## A table of mean nearest-neighbour distance and surface energy for films with (11-20) faces

For 8 films with (11-20) faces we calculated the mean nearest-neighbour distance and surface energy with PET-OMAD-S, using UPET, and the results are collected in the table below.

```
crystal            crystal structure    film  mean nearest-neighbour distance (Å)  surface energy (J/m²)
Si2GeC(11-20)                   P3m1   5.1 Å                                 1.99                  0.737
TiBeB(11-20)                   P-6m2   8.2 Å                                 2.00                  3.456
NbN(11-20)                 NiAs type   7.4 Å                                 2.10                  2.545
Nb2CN(11-20)                    R-3m   9.4 Å                                 2.12                  2.815
Zn2SeS(11-20)                   P3m1   7.9 Å                                 2.30                  0.372
GaInAsP(11-20)                   R3m   4.1 Å                                 2.39                  0.497
Mg2BrCl3(11-20)                P-6m2  10.8 Å                                 2.43                  0.070
Mg2Hg2SeS3(11-20)                R3m  10.5 Å                                 2.45                  0.379
```

There is a general tendency for the surface energy to be lower where the mean nearest-neighbour distance is larger. A counterexample is Nb2CN(11-20), whose mean nearest-neighbour distance (2.12 Å) is larger than that of Si2GeC(11-20) (1.99 Å) but whose surface energy (2.815 J/m²) is higher than the value for Si2GeC(11-20) (0.737 J/m²). Of all the crystals listed, Mg2Hg2SeS3(11-20) has the largest mean nearest-neighbour distance (2.45 Å) and Si2GeC(11-20) the smallest (1.99 Å).